The table below lists the Young's modulus, volume per atom and formation energy of 11 crystals that contain gallium, as calculated with PET-MAD-S 1.6+D3(BJ) in UPET 0.3.1.

```
crystal        structure  Young's modulus (GPa)  volume per atom (Å³)  formation energy (eV/atom)
Sc4AlGaN6           Pmmn                  375.6                10.425                      -1.780
YScGaN3             Pmmm                  256.3                11.836                      -1.424
YAlGaN3               Cc                  197.3                12.690                      -1.399
GaCuSe2            I-42d                   73.3                21.489                      -0.562
Ga4Se3S             P3m1                   53.8                23.566                      -0.720
GaSe                 R3m                   48.5                24.391                      -0.690
Al2Ga8Sb6As3P         P1                   88.2                25.656                      -0.303
GaIn2SbP2           P3m1                   75.1                26.248                      -0.280
GaInTeSe           P-6m2                   40.3                29.732                      -0.557
GaInSb2             P3m1                   62.8                31.428                      -0.175
Al3GaIn4Sb8        I-4m2                   58.9                31.547                      -0.199
```

The highest Young's modulus in the table belongs to Sc4AlGaN6 (375.6 GPa), the lowest to GaInTeSe (40.3 GPa). On the whole, crystals with a larger volume per atom have a lower Young's modulus. One exception is GaIn2SbP2. Its volume per atom of 26.248 Å³ exceeds the 23.566 Å³ of Ga4Se3S, while its Young's modulus, at 75.1 GPa, is higher than that of Ga4Se3S, at 53.8 GPa.